Here we give the density of states near the Fermi level and Fermi velocity for 12 crystals that contain tantalum. These are calculated values, obtained with LDA in GPAW. The atomic positions and cell shapes had already been relaxed with PBE, not with the method used for these calculations. Mean atomic masses were not computed in this study but derived from the formulas.

| crystal | structure | mean atomic mass (u) | DOS within 0.2 eV of the Fermi level (states/eV per atom) | mean Fermi velocity (×10⁵ m/s) |
|---|---|---|---|---|
| TaCrC2 | R-3m | 64 | 0.7 | 2.86 |
| TaNbCN | Cm | 75 | 0.5 | 3.35 |
| TaNbCN | Pmm2 | 75 | 0.6 | 3.65 |
| ZrTaSiC | R3m | 78 | 0.6 | 4.00 |
| TiTaSiGe | Cm | 82 | 0.5 | 4.35 |
| TiTaSi2 | Cmmm | 71 | 0.5 | 4.37 |
| TiTaSi2 | Pmm2 | 71 | 0.6 | 4.73 |
| TaNb3 | Fm-3m | 115 | 1.5 | 5.21 |
| TaW | Cmmm | 182 | 0.7 | 6.42 |
| Ta2N | CdI2 type | 125 | 0.4 | 6.56 |
| TaW | CsCl type | 182 | 0.7 | 6.97 |
| TaWMo2 | P2/m | 139 | 0.4 | 7.30 |

TaCrC2 and TaWMo2 mark the lower and upper limits of the Fermi velocity, with 2.86 ×10⁵ m/s and 7.30 ×10⁵ m/s respectively. In this set, a higher mean atomic mass generally comes with a higher Fermi velocity, although the relation is not strict.

The trend has exceptions. ZrTaSiC has a higher mean atomic mass than TiTaSi2 (Pmm2) (78 u against 71 u), yet its Fermi velocity, 4.00 ×10⁵ m/s, is lower than that of TiTaSi2 (Pmm2), 4.73 ×10⁵ m/s. The same kind of exception appears for TaNbCN (Cm) and TiTaSi2 (Cmmm). With 75 u, TaNbCN (Cm) has a higher mean atomic mass than TiTaSi2 (Cmmm), which has 71 u. Even so, the Fermi velocity of TaNbCN (Cm) (3.35 ×10⁵ m/s) is lower than that of TiTaSi2 (Cmmm) (4.37 ×10⁵ m/s).